For 13 crystals of space group R-3m that contain carbon, the formation energy, density of states near the Fermi level and lattice parameter a were calculated with LDA using CP2K and are given below. No calculation is involved in the mean atomic mass, which is given by the formula of each crystal.

| crystal | formation energy (eV/atom) | DOS within 0.2 eV of the Fermi level (states/eV per atom) | a (Å) | mean atomic mass (u) |
|---|---|---|---|---|
| Zr5C2N3 | −1.7549 | 0.23 | 3.23 | 52 |
| Zr5P3C2 | −1.2249 | 0.26 | 3.48 | 57 |
| ZrTiC2 | −0.8787 | 0.15 | 3.16 | 41 |
| SnC | 0.8506 | 0.10 | 3.49 | 65 |
| In4C3 | 1.0547 | 0.05 | 3.70 | 71 |
| Zr2PC | −1.1944 | 0.34 | 3.42 | 56 |
| Zr5C2O3 | −2.0998 | 0.39 | 3.25 | 53 |
| Ti5C2N3 | −1.7644 | 0.30 | 2.97 | 31 |
| Si4C | 0.3045 | 0.15 | 3.46 | 25 |
| Tl4C3 | 1.6594 | 0.18 | 3.81 | 122 |
| Zr5As3C2 | −1.0335 | 0.31 | 3.51 | 70 |
| Zr2CN | −1.6453 | 0.25 | 3.24 | 52 |
| TiSnC2 | 0.5248 | 0.20 | 3.18 | 48 |

The density of states near the Fermi level ranges from 0.05 states/eV per atom for In4C3 to 0.39 states/eV per atom for Zr5C2O3. As a rule, crystals whose formation energy is higher have a lower density of states near the Fermi level. The tendency is not followed by Zr5As3C2 and Zr5C2N3. Although the formation energy of Zr5As3C2 is higher (−1.0335 eV/atom against −1.7549 eV/atom), its density of states near the Fermi level is higher than that of Zr5C2N3 (0.31 states/eV per atom against 0.23 states/eV per atom). For the 7 crystals that contain zirconium, the mean density of states near the Fermi level amounts to 0.28 states/eV per atom. For all others it is 0.16 states/eV per atom.